For 20 crystals of space group Cm I computed the volume per atom and shear modulus with PET-MAD-S 1.6 in UPET, and the results are collected in the table below.

| crystal | volume per atom (Å³) | shear modulus (GPa) |
|---|---|---|
| Al5InN6 | 11.19 | 112 |
| Ti3SeS2 | 15.65 | 76 |
| HfSnC2 | 15.89 | 57 |
| TaNb2P3 | 15.90 | 114 |
| Si4GeC | 16.70 | 72 |
| Al3AsP2 | 21.30 | 45 |
| Al3Ga3As4P2 | 22.00 | 42 |
| Al3Ga2InAs3P3 | 22.43 | 40 |
| GaAlAs2 | 22.90 | 40 |
| Cd2Cu4Si2TeSe7 | 23.51 | 19 |
| Ga5SbAs4 | 23.95 | 38 |
| Hf3SnTeSe2S5 | 24.93 | 26 |
| La3AgAu3Sn4 | 25.16 | 31 |
| K4AgAuP2 | 27.83 | 11 |
| Al3GaBi2SbP | 28.11 | 30 |
| Hg10TeSe8S | 29.94 | 13 |
| AlGa2InSb4 | 30.55 | 26 |
| Ga2In3Sb4As | 31.07 | 25 |
| Cd10Te8SeS | 33.50 | 13 |
| Cd4Hg3Te6Se | 34.40 | 12 |

- The shear modulus spans from 11 GPa for K4AgAuP2 up to 114 GPa for TaNb2P3.
- The volume per atom and the shear modulus broadly run against each other here: where the first is larger, the second is usually lower.
- One pair that goes against the trend is Al3GaBi2SbP and Cd2Cu4Si2TeSe7. The volume per atom is 28.11 Å³ for Al3GaBi2SbP and 23.51 Å³ for Cd2Cu4Si2TeSe7, while the shear modulus is 30 GPa and 19 GPa, so the shear modulus of Al3GaBi2SbP is higher despite its larger volume per atom.

As with any calculation of this kind, it remains open whether all of these crystals can be made, and some of them exist only on paper.